**Bulk modulus, density and elastic constant C33 in a set of crystals of space group I-4m2**

Below are the bulk modulus, density and elastic constant C33 of 6 crystals of space group I-4m2. All values were calculated with LDA in GPAW.

| crystal | bulk modulus (GPa) | density (g/cm³) | C33 (GPa) |
|---|---|---|---|
| AlGa2P2N | 115.46 | 3.99 | 164.20 |
| MgHg2Te3 | 44.03 | 6.81 | 52.53 |
| In2BAsP2 | 85.53 | 5.16 | 147.66 |
| CdHg2S3 | 67.50 | 6.92 | 78.86 |
| Zn2CdS3 | 80.49 | 4.67 | 108.09 |
| Sc2SeO2 | 131.95 | 4.35 | 198.45 |

The density ranges from 3.99 g/cm³ for AlGa2P2N to 6.92 g/cm³ for CdHg2S3. Crystals with a higher density mostly have a lower bulk modulus. The tendency does not hold for In2BAsP2 and Zn2CdS3. Although the density of In2BAsP2 is higher (5.16 g/cm³ against 4.67 g/cm³), its bulk modulus is higher (85.53 GPa against 80.49 GPa).

Volumes calculated with LDA are usually slightly smaller than measured ones, which makes the densities slightly too high.